The following gap between filled and empty levels and distance to the site's neighbours of 8 point defects in crystals that contain zinc were calculated with the unnamed code at the HSE06 level.

| crystal | crystal structure | defect | gap between filled and empty levels (eV) | mean distance to neighbours (Å) |
|---|---|---|---|---|
| ZnSiN2 | Pna2_1 | Sn-doped, cell of 32 atoms | 4.280 | 2.0061 |
| ZnAg2SiO4 | Pc | S-doped, cell of 32 atoms | 1.749 | 2.1497 |
| InGaZnO4 | R3m | As-doped, cell of 28 atoms | 2.307 | 2.2549 |
| ZnS | zinc blende | 12.5% Rh | 1.425 | 2.3893 |
| Mg2ZnSe2S | Cmc2_1 | Te-doped, cell of 48 atoms | 3.399 | 2.7156 |
| Mg2Zn2Hg3Te7 | Cm | 4.76% Sb | 0.000 | 2.7169 |
| Zn2AlCuTe4 | I-42m | In-doped, cell of 40 atoms | 2.008 | 2.7887 |
| ZnAg2I4 | Pmn2_1 | Cd-doped, cell of 28 atoms | 3.168 | 2.8110 |

Among these crystals, the largest distance to the site's neighbours belongs to Cd-doped ZnAg2I4 and the smallest distance to the site's neighbours to Sn-doped ZnSiN2. The gap between filled and empty levels and the distance to the site's neighbours show no clear relation in this table.